The table summarizes PET-OMat-S results from UPET for the Debye temperature and longitudinal speed of sound of 16 crystals that contain ruthenium.

| crystal | elastic Debye temperature (K) | longitudinal speed of sound (km/s) |
|---|---|---|
| Al5Co2Ru3 (C2/m) | 544.54 | 6.8 |
| Al6Cu2Ru (P-3m1) | 376.01 | 5.8 |
| VIr2RuO8 (Cmm2) | 517.07 | 6.5 |
| LiIn2Ru (Heusler) | 275.21 | 4.2 |
| La2Al3Ru (R-3m) | 287.25 | 4.5 |
| Mn3Ru3Ge2 (Amm2) | 344.54 | 4.9 |
| NiRu (P4/mmm) | 456.54 | 6.0 |
| Sc2TiRu3 (P-3m1) | 379.16 | 5.6 |
| FeRuSb4 (P2_12_12) | 338.83 | 4.8 |
| NiRu3Si8 (Pm-3m) | 415.36 | 6.4 |
| Co4NiRuGe4 (P4/mmm) | 255.69 | 4.7 |
| NiRuSiGe (P2_1) | 422.01 | 5.7 |
| Co4NiCu2Ru (P2/m) | 422.11 | 5.5 |
| Co3RuSi8 (Cmmm) | 467.33 | 6.9 |
| TaRuC2 (P4/mmm) | 440.28 | 6.0 |
| Al6Co2NiRu3 (Cmmm) | 533.07 | 6.7 |

Broadly, crystals with a higher longitudinal speed of sound also tend to have a higher Debye temperature. Al6Cu2Ru does not fit this tendency: its longitudinal speed of sound is higher than that of Co4NiCu2Ru (5.8 km/s against 5.5 km/s), yet its Debye temperature is lower (376.01 K against 422.11 K).

Not all of these crystals need be possible to make, and calculations of this kind cannot settle the question. Some exist only on paper.